**Electron affinity and ionisation energy for a set of sheets that contain tellurium**

Below are calculated values of electron affinity and ionisation energy for 9 sheets that contain tellurium. The calculations used LDA in GPAW. All calculations start from structures that had been relaxed with PBE+D3(BJ).

```
crystal	form	electron affinity (eV)	ionisation energy (eV)
Ga2TeSe	4 layers	4.109	4.71
Bi2Sb4Te6Se3	2 layers	4.503	4.95
Sb4Te5Se	single layer	4.314	4.96
BiSb5Te6Se3	single layer	4.360	5.05
AlInTe3	single layer	5.122	5.18
GaTe	parallel, Te over Te	4.269	5.28
Sb2TeSe2	2 layers	5.011	5.37
BiSbTeSe2	3 layers	5.080	5.48
CdMoTeO6	2 layers	5.329	8.33
```

- The electron affinity ranges from 4.109 eV for Ga2TeSe to 5.329 eV for CdMoTeO6.
- In this table, the electron affinity tends to be larger where the ionisation energy is higher.
- GaTe has a higher ionisation energy than Bi2Sb4Te6Se3, at 5.28 eV against 4.95 eV. Yet its electron affinity is smaller, at 4.269 eV against 4.503 eV.
- Likewise, Sb2TeSe2 has a higher ionisation energy than AlInTe3, at 5.37 eV compared with 5.18 eV. Its electron affinity of 5.011 eV is nevertheless smaller than the 5.122 eV of AlInTe3.